Calculations with HSE06 in the unnamed code gave the band gap, ionisation energy and electron affinity shown here for 10 films that contain phosphorus. Structures: relaxed with PBEsol prior to the calculations reported here.

```
crystal,crystal structure,film,band gap (eV),ionisation energy (eV),electron affinity (eV)
Al2SbP(11-20),R3m,10.3 Å,0.92,5.36,4.433
In2AsP(11-20),R3m,10.6 Å,1.53,5.41,3.880
MgZnBeP2(11-20),–,"8 Å, Be at the surface",1.92,5.36,3.449
B2PN(11-20),P3m1,8.6 Å,1.62,5.10,3.481
GaP(110),zinc blende,21.1 Å,1.71,5.77,4.064
Sr2ZnAsP(100),Cmc2_1,4.2 Å,0.85,3.05,2.194
Al3In2P5(100),Imm2,4.0 Å,2.74,6.31,3.572
Sr3P2(10-10),P-3m1,13.2 Å,0.37,3.66,3.291
AlGa4As3P2(100),I-4m2,7.9 Å,1.74,5.62,3.880
La5As4P(100),Immm,8.6 Å,0.46,3.56,3.101
```

A larger band gap mostly goes with a higher ionisation energy in this set. The tendency does not hold in every case. Compare MgZnBeP2(11-20) and GaP(110): the former has the larger band gap (1.92 eV against 1.71 eV), but its ionisation energy is lower (5.36 eV against 5.77 eV). Sr2ZnAsP(100) and Sr3P2(10-10) also depart from the tendency. Sr2ZnAsP(100) has the larger band gap (0.85 eV vs. 0.37 eV) but the lower ionisation energy (3.05 eV vs. 3.66 eV).